The table below lists the formation energy and minimum optical phonon frequency of 8 crystals that contain zinc, as calculated with PBE in VASP.

| crystal | formation energy (eV/atom) | min. optical phonon at Γ (cm⁻¹) |
|---|---|---|
| Li2ZnSeO (P4/mmm) | -1.316 | -28 |
| ZnHg4Se5 (R3m) | -0.283 | 18 |
| Mg3ZnS4 (Pm-3m) | -1.191 | 46 |
| Zn2SeS (P6_3mc) | -0.741 | 48 |
| MgZn3O4 (P3m1) | -1.739 | 73 |
| Ba2ZnTeO6 (Fm-3m) | -1.955 | 89 |
| ZnAlAu (half-Heusler) | -0.286 | 149 |
| ZnCu2 (I4/mmm) | -0.051 | 175 |

The minimum optical phonon frequency ranges from -28 cm⁻¹ for Li2ZnSeO to 175 cm⁻¹ for ZnCu2. The values of the minimum optical phonon frequency and the formation energy vary independently of each other in this table, as far as can be seen. Those 3 crystals in the table that contain selenium average 13 cm⁻¹ in minimum optical phonon frequency, while the others average 106 cm⁻¹.

A phonon frequency shown as negative in the table is in fact imaginary, and the occurrence of such a frequency means that this form of the structure is not stable.